The table lists the density, effective electron mass, minimum direct gap and mean nearest-neighbour distance of 11 crystals that contain tellurium. All values were calculated with rVV10 in the unnamed code.

| crystal | structure | density (g/cm³) | electron mass (mₑ) | minimum direct gap (eV) | mean nearest-neighbour distance (Å) |
|---|---|---|---|---|---|
| GeSb2Te3Se | R3m | 5.896 | 0.1 | 0.5 | 2.9717 |
| Ge2TeSe | Pmc2_1 | 5.265 | 0.2 | 0.5 | 2.6685 |
| Ge2Pb2TeSe2S | Pm | 6.355 | 0.3 | 0.5 | 2.7437 |
| Sc2TeSe2 | R3m | 4.735 | 0.5 | 1.1 | 2.7651 |
| Sc2Ge2Te5 | P-3m1 | 5.414 | 0.5 | 0.8 | 2.9566 |
| Sc2GeTe2S2 | R3m | 4.350 | 0.5 | 0.8 | 2.6963 |
| Mo4Te7Se | Pm | 7.229 | 0.6 | 0.8 | 2.7173 |
| WMo3Te5S3 | Cm | 7.081 | 0.7 | 0.7 | 2.5692 |
| MoTeSe | P-6m2 | 7.030 | 0.7 | 0.5 | 2.6703 |
| Te4H6C13 | P-1 | 3.044 | 2.0 | 1.2 | 1.3558 |
| Te3H8C16 | P2_12_12_1 | 2.691 | 3.7 | 1.7 | 1.2914 |

The mean nearest-neighbour distance and the effective electron mass tend to move in opposite directions. A larger mean nearest-neighbour distance is mostly found with a smaller effective electron mass. Sc2TeSe2 is an exception. Its mean nearest-neighbour distance is larger than that of Ge2TeSe (2.7651 Å against 2.6685 Å). Yet its effective electron mass, 0.5 mₑ, is larger than that of Ge2TeSe, 0.2 mₑ. Of all entries, the mean nearest-neighbour distance of GeSb2Te3Se is largest (2.9717 Å). That of Te3H8C16 is smallest (1.2914 Å). These results do not establish that all of the crystals can be made. Some exist only on paper.